Values of density, effective hole mass, effective electron mass and band gap for crystals of space group I-42m

This table lists the density, effective hole mass, effective electron mass and band gap of 10 crystals of space group I-42m, calculated with PBEsol in VASP 6.6.1.

| crystal | density (g/cm³) | hole mass (mₑ) | electron mass (mₑ) | band gap (eV) |
|---|---|---|---|---|
| ScAl2GaO6 | 4.724 | 1.356 | 0.67 | 2.184 |
| SrTiAl2O6 | 4.810 | 1.004 | 1.32 | 1.384 |
| SrSc2ZrO6 | 4.926 | 1.077 | 5.96 | 2.832 |
| Na2CdSnSe4 | 5.002 | 0.631 | 0.18 | 1.298 |
| Ga2CdSiAs4 | 5.175 | 0.067 | 0.03 | 0.343 |
| Zn2AlCuTe4 | 5.535 | 0.240 | 0.09 | 1.156 |
| GaCd2AgSe4 | 5.685 | 0.121 | 0.04 | 0.319 |
| SrCaHf2O6 | 7.386 | 0.934 | 0.83 | 4.186 |
| HfSn3O8 | 8.111 | 2.164 | 0.22 | 1.767 |
| BaSrTa2N2O4 | 8.435 | 0.323 | 0.36 | 0.393 |

- At 2.164 mₑ, the effective hole mass of HfSn3O8 is the largest effective hole mass here. The smallest effective hole mass is that of Ga2CdSiAs4, at 0.067 mₑ.
- In most cases, the crystals with a larger effective hole mass also show a larger band gap.
- Compare HfSn3O8 with SrCaHf2O6. Although the effective hole mass of HfSn3O8 is larger (2.164 mₑ against 0.934 mₑ), its band gap is smaller, at 1.767 eV against 4.186 eV.
- On average, the effective hole mass is 1.143 mₑ for the 6 crystals that contain oxygen and 0.265 mₑ for the rest.

Some of these crystals exist only on paper, and calculations of this kind can't say whether all of them can be made.